The table below covers 6 crystals of space group P-43m. Its columns give the band gaps. None of these values was measured. They come from LDA calculations in Elk 10.4.9. The structures used here come from an earlier relaxation with PBE. No calculation is behind the mean atomic mass. You can read it off the formula.

```
crystal   mean atomic mass (u)  band gap (eV)
Ge5C3                     49.9          0.000
Ga4SbAs3                  78.2          0.000
Y4P2S3                    57.1          0.235
Zn3CdSe4                  78.1          0.654
Al4As3P                   45.5          1.283
SnC7                      25.3          1.407
```

The mean atomic mass and the band gap mostly move in opposite directions here. Where the mean atomic mass is higher, the band gap is usually smaller. Compare Zn3CdSe4 with Ge5C3. The mean atomic mass is 78.1 u for Zn3CdSe4 and 49.9 u for Ge5C3. By the tendency, you would expect the opposite of what we find: the band gap of Zn3CdSe4 is larger, 0.654 eV against 0.000 eV. The mean atomic mass of Ga4SbAs3 is 78.2 u, that of Zn3CdSe4 is 78.1 u. These are close. Yet the band gap is 0.000 eV for Ga4SbAs3 and 0.654 eV for Zn3CdSe4.